Table of formation energy, band gap, mean nearest-neighbour distance and effective electron mass for crystals of space group Pm

This table holds calculated formation energy, band gap, mean nearest-neighbour distance and effective electron mass for 14 crystals of space group Pm. The method is PBEsol, and the program is VASP.

| crystal | formation energy (eV/atom) | band gap (eV) | mean nearest-neighbour distance (Å) | electron mass (mₑ) |
|---|---|---|---|---|
| Mg7ZnCd2Te10 | -0.68 | 1.5 | 2.758 | 0.14 |
| Al6Sb5As | -0.15 | 0.7 | 2.600 | 0.13 |
| ScAl2GaP4 | -0.57 | 1.4 | 2.382 | 0.36 |
| Zn4CdHgS6 | -0.66 | 1.1 | 2.354 | 0.13 |
| Y2Sc3In3N8 | -1.15 | 0.8 | 2.286 | 0.26 |
| Sc3GaIn2N6 | -0.97 | 1.4 | 2.206 | 0.28 |
| YSc4Al2InN8 | -1.48 | 0.7 | 2.159 | 0.33 |
| NaLiHf4Bi2O12 | -2.79 | 3.4 | 2.103 | 0.87 |
| YGaIn2N4 | -0.52 | 0.6 | 2.066 | 0.12 |
| La2ScAlO6 | -3.42 | 3.8 | 1.993 | 0.63 |
| ZrSi2GeO8 | -2.61 | 1.5 | 1.840 | 0.67 |
| CdPbS2O6 | -1.30 | 2.5 | 1.731 | 1.09 |
| Al2B2PN3 | -0.88 | 1.1 | 1.688 | 0.45 |
| Si3CN4 | -0.50 | 0.8 | 1.635 | 0.51 |

- Crystals with a larger band gap mostly have a larger effective electron mass too.
- Mg7ZnCd2Te10 and Si3CN4 go against this. Mg7ZnCd2Te10 has the larger band gap, 1.5 eV to 0.8 eV, while its effective electron mass of 0.14 mₑ is smaller than the 0.51 mₑ of Si3CN4.
- The effective electron mass ranges from 0.12 mₑ for YGaIn2N4 up to 1.09 mₑ for CdPbS2O6.
- Of the crystals here, 4 contain oxygen. The effective electron mass averages 0.82 mₑ among them and 0.27 mₑ among the rest.